The calculations cover 7 crystals that contain sulfur. They were run with r2SCAN+rVV10 in VASP 6.6.1. The table collects the resulting density, longitudinal speed of sound and volume per atom. The mean atomic mass is not a calculated result. It follows directly from the formula.

```
crystal  structure  density (g/cm³)  longitudinal speed of sound (km/s)  volume per atom (Å³)  mean atomic mass (u)
SnS2         I-42d             3.76                                3.03                 26.91                  60.9
PbS      rock salt             7.62                                3.78                 26.08                 119.6
SnS      rock salt             5.19                                4.54                 24.14                  75.4
SnS2         Fd-3m             4.38                                4.54                 23.10                  60.9
LuHS        P4/nmm             8.08                                4.86                 14.25                  69.3
LaHS        P4/nmm             5.29                                5.22                 18.01                  57.3
Mg2SeS       P-4m2             2.75                                5.47                 24.13                  39.9
```

- The volume per atom and the longitudinal speed of sound tend to move in opposite directions. A larger volume per atom mostly comes with a lower longitudinal speed of sound.
- An exception appears with Mg2SeS and LuHS. Of the two, Mg2SeS has the larger volume per atom: 24.13 Å³ versus 14.25 Å³. Its longitudinal speed of sound, however, is higher: 5.47 km/s versus 4.86 km/s.
- The 3 crystals that contain tin have a mean longitudinal speed of sound of 4.04 km/s. The others have a mean of 4.83 km/s.